Minimum direct gap and maximum zone-centre phonon frequency without LO shift of crystals that contain aluminium

Using CP2K with PBE+D4, we obtained the minimum direct gap and maximum zone-centre phonon frequency without LO shift of 7 crystals that contain aluminium, listed below. The mean atomic mass comes from the formula alone and needs no calculation.

```
crystal	structure	mean atomic mass (u)	minimum direct gap (eV)	max. phonon at Γ, no LO shift (cm⁻¹)
AlGaSbP	R3m	62	0.39	381.76
GaAlSb2	P-4m2	85	0.58	327.56
GaAlAs2	P-4m2	62	1.06	374.34
GaAlP2	P-4m2	40	1.58	457.39
Al2SeS	P-6m2	41	2.30	488.08
GaAlN2	P-4m2	31	2.88	695.89
AlN	rock salt	20	5.82	478.34
```

Crystals with a higher mean atomic mass tend to have a lower maximum zone-centre phonon frequency without LO shift. Compare Al2SeS and GaAlP2: the mean atomic mass is higher for Al2SeS (41 u against 40 u), while the maximum zone-centre phonon frequency without LO shift of Al2SeS is higher (488.08 cm⁻¹ against 457.39 cm⁻¹). At the two ends of the maximum zone-centre phonon frequency without LO shift range sit GaAlN2, with 695.89 cm⁻¹, and GaAlSb2, with 327.56 cm⁻¹.